Minimum direct gap, effective electron mass and effective hole mass across crystals that contain scandium

For 13 crystals that contain scandium we calculated the minimum direct gap, effective electron mass and effective hole mass with PBE in Quantum ESPRESSO 7.5, and the table collects those values.

```
crystal                    minimum direct gap (eV)  electron mass (mₑ)  hole mass (mₑ)
LaY2ScO6 (R3)                                  4.5               0.889             2.0
ScTaO4 (I-4m2)                                 3.1               0.507             1.9
Sc2Al3BN6 (P3m1)                               2.2               0.698             1.4
LaScAl2O6 (I-42m)                              3.1               1.395             1.1
ScAlAs2 (P-4m2)                                1.3               0.474             0.9
ScGaO3 (cubic perovskite)                      2.1               0.707             0.7
Sc3AlGaN5 (R3m)                                1.6               0.404             0.7
Sc2GaInN4 (P3m1)                               1.3               0.206             0.6
Sc4AlInN6 (C2)                                 1.8               0.419             0.5
YScIn2N4 (Fmmm)                                1.3               0.187             0.5
Sc5AlN6 (R3)                                   1.8               0.489             0.4
Sc2Al3GaN6 (Cm)                                1.5               0.328             0.4
YSc2GaN4 (P4mm)                                0.5               0.464             0.4
```

- If you sort by minimum direct gap, you'll see that the effective hole mass mostly goes up along with it, so a larger minimum direct gap tends to come with a larger effective hole mass.
- If you compare Sc4AlInN6 with ScAlAs2, it goes against the trend. Sc4AlInN6 has the larger minimum direct gap (1.8 eV against 1.3 eV), and still its effective hole mass (0.5 mₑ) is smaller than that of ScAlAs2 (0.9 mₑ).
- The 4 crystals that contain oxygen have a mean effective hole mass of 1.4 mₑ, and the rest have one of 0.6 mₑ.